For 13 crystals that contain tellurium, the table gives the densities of states near the Fermi level as calculated with LDA in GPAW. All crystal structures were relaxed beforehand with r2SCAN. The mean atomic mass follows from the formula and is not a calculated result. Whether every crystal listed can be synthesized is not established by these calculations. Some are known only on paper.

```
crystal       structure  DOS within 0.2 eV of the Fermi level (states/eV per atom)  mean atomic mass (u)
Al2TeS             Fmmm                                                       0.11                  53.4
TeS3               R-3c                                                       0.60                  55.9
Na2HgSnTe2S2       Fmm2                                                       0.10                  85.6
TeSe3              R-3c                                                       0.54                  91.1
Ga2InCuTe4        I-42m                                                       0.56                 103.5
ZrTe               Pnma                                                       0.44                 109.4
GaIn3Te3Se         Immm                                                       0.42                 109.5
Ga2TlCuTe4        I-42m                                                       0.55                 114.7
CdTe          NiAs type                                                       0.27                 120.0
HfTiTe4            Cmmm                                                       0.32                 122.8
GaAuTe2           P-3m1                                                       0.45                 130.5
TlCuTe2           I-42d                                                       0.13                 130.8
Bi2SbTe2S         P-3m1                                                       0.58                 137.8
```

No clear relation between density of states near the Fermi level and mean atomic mass appears in these data. Of all entries, TeS3 has the highest density of states near the Fermi level and Na2HgSnTe2S2 the lowest density of states near the Fermi level, with 0.60 states/eV per atom and 0.10 states/eV per atom.